The following table collects the density of states near the Fermi level, Fermi velocity, density and volume per atom for 13 crystals that contain nickel. Every entry comes from a calculation with rSCAN in VASP 6.6.1.

| crystal | DOS within 0.2 eV of the Fermi level (states/eV per atom) | mean Fermi velocity (×10⁵ m/s) | density (g/cm³) | volume per atom (Å³) |
|---|---|---|---|---|
| TiNiRuW (F-43m) | 0.94 | 2.265 | 11.7 | 13.95 |
| TaNbNi2 (P4/mmm) | 0.95 | 3.972 | 11.6 | 14.01 |
| TiNiWMo (F-43m) | 1.21 | 2.816 | 11.1 | 14.43 |
| NiMo (P4/mmm) | 0.99 | 4.097 | 10.0 | 12.90 |
| Al2NiPt (Heusler) | 0.37 | 8.312 | 9.7 | 13.16 |
| CoNi2Sn (Heusler) | 1.48 | 1.950 | 9.6 | 12.76 |
| InNi2Sn (Heusler) | 0.31 | 8.556 | 9.5 | 15.32 |
| MnNi2Sb (Heusler) | 0.49 | 4.866 | 9.0 | 13.64 |
| FeNi3 (Cu3Au type) | 0.60 | 3.742 | 8.9 | 10.80 |
| NiSb (rock salt) | 0.62 | 9.214 | 8.5 | 17.73 |
| AlNiCuMo (Pmmm) | 0.96 | 2.696 | 7.9 | 12.95 |
| TiNiSb (half-Heusler) | 0.94 | 2.761 | 7.4 | 17.18 |
| Al2NiRh (Heusler) | 0.59 | 5.061 | 7.1 | 12.60 |

In most rows, the density of states near the Fermi level is lower when the Fermi velocity is higher. This is a tendency rather than a strict rule. Compare NiMo and TiNiRuW. NiMo has the higher Fermi velocity, 4.097 ×10⁵ m/s against 2.265 ×10⁵ m/s. But its density of states near the Fermi level, 0.99 states/eV per atom, is higher than the 0.94 states/eV per atom of TiNiRuW. Among the crystals, 3 contain molybdenum. Their density of states near the Fermi level averages 1.05 states/eV per atom, and that of the other crystals averages 0.73 states/eV per atom. Of all the crystals listed, CoNi2Sn has the highest density of states near the Fermi level, 1.48 states/eV per atom, while InNi2Sn has the lowest, 0.31 states/eV per atom.